### Density, minimum direct gap and mean nearest-neighbour distance for crystals of space group I4/mmm

The table below lists the density, minimum direct gap and mean nearest-neighbour distance of 9 crystals of space group I4/mmm, calculated with r2SCAN in the unnamed plane-wave code.

| crystal | density (g/cm³) | minimum direct gap (eV) | mean nearest-neighbour distance (Å) |
|---|---|---|---|
| SrC2 | 3.240 | 2.80 | 1.761 |
| Cd2SiO4 | 7.205 | 2.67 | 1.926 |
| Sc3Al2N5 | 4.174 | 0.71 | 2.107 |
| YAlIn2N4 | 6.819 | 1.14 | 2.147 |
| PaNa3F8 | 4.720 | 4.96 | 2.255 |
| Lu3InN4 | 10.936 | 1.14 | 2.346 |
| CaS2 | 2.376 | 1.82 | 2.399 |
| Ba3Zr2S7 | 4.205 | 1.14 | 2.701 |
| Rb3Na2Br5 | 3.210 | 4.55 | 3.186 |

Comparing the minimum direct gap with the density across the table, no consistent relation emerges. A mean minimum direct gap of 1.00 eV is found for the 3 crystals that contain nitrogen, compared with 2.99 eV for the remainder. The largest minimum direct gap in the table belongs to PaNa3F8 (4.96 eV), and the smallest to Sc3Al2N5 (0.71 eV).